Values of minimum direct gap, electron affinity and ionisation energy calculated for films that contain germanium

The 10 films that contain germanium in the table were treated with r2SCAN in VASP 6.6.1, and their minimum direct gap, electron affinity and ionisation energy are given as calculated. The calculations rest on structures relaxed earlier with PBE.

```
crystal          crystal structure                   film  minimum direct gap (eV)  electron affinity (eV)  ionisation energy (eV)
RuGeS(100)                  Pmn2_1                  5.9 Å                    0.247                    4.46                    4.67
Si2GeSnC2(100)               I-4m2                  3.5 Å                    0.281                    3.65                    3.93
HfGeTe4(110)                Cmc2_1                  7.7 Å                    0.603                    4.35                    4.94
SiGe2Sn3C6(010)                 Cm                 15.3 Å                    0.808                    4.50                    5.14
GeTe(11-20)                    R3m                 12.7 Å                    0.846                    4.09                    4.90
Ge3N4(0001)                      –  8 Å, N at the surface                    1.032                    5.15                    6.18
GeSnSe2(11-20)                 R3m                  8.2 Å                    1.134                    3.95                    5.01
SiGe(110)              zinc blende       15.8 Å, H-capped                    1.150                    3.46                    4.61
SiGe3(10-10)                P6_3mc        7.0 Å, H-capped                    1.323                    3.48                    4.75
GeO2(001)                 P4_12_12                  9.1 Å                    2.569                    5.92                    8.48
```

No crystal in the table exceeds GeO2(001) in electron affinity, at 5.92 eV, and none falls below SiGe(110), at 3.46 eV. Crystals with a higher ionisation energy tend to have a larger electron affinity as well.

The trend does not hold for GeSnSe2(11-20) relative to RuGeS(100). The ionisation energy is higher for GeSnSe2(11-20) (5.01 eV) than for RuGeS(100) (4.67 eV), while the electron affinity is smaller for GeSnSe2(11-20) (3.95 eV) than for RuGeS(100) (4.46 eV). The 4 crystals that contain silicon have a mean electron affinity of 3.77 eV, the others one of 4.65 eV.